The mean nearest-neighbour distance, band gap and refractive index in the following table were computed in the unnamed plane-wave code with PBE, for 6 crystals that contain mercury. The mean atomic mass needs no calculation of this kind, since it follows from the formula of each crystal.

```
crystal              mean nearest-neighbour distance (Å)  band gap (eV)  mean atomic mass (u)  long-wavelength refractive index
Ga2HgS4 (I-4)                                       2.35            1.5                  66.9                             2.585
ZnHg2S3 (C2)                                        2.38            1.6                  93.8                             2.512
Sc2HgS4 (P-42m)                                     2.48            1.4                  59.8                             2.449
Cs2HgPdI3Cl3 (Fmm2)                                 2.78            1.3                 106.0                             2.244
Cs2HgPdICl5 (I4mm)                                  2.70            1.4                  87.7                             2.144
Cs2HgPdCl6 (I4/mmm)                                 2.64            1.3                  78.6                             2.045
```

There is a general tendency for the band gap and the refractive index to rise together, though not in every case. ZnHg2S3 and Ga2HgS4 go against this. The band gap of ZnHg2S3 is larger (1.6 eV against 1.5 eV), but its refractive index is lower than that of Ga2HgS4 (2.512 against 2.585). On average, the refractive index is 2.515 for the 3 crystals that contain sulfur and 2.144 for the remaining ones.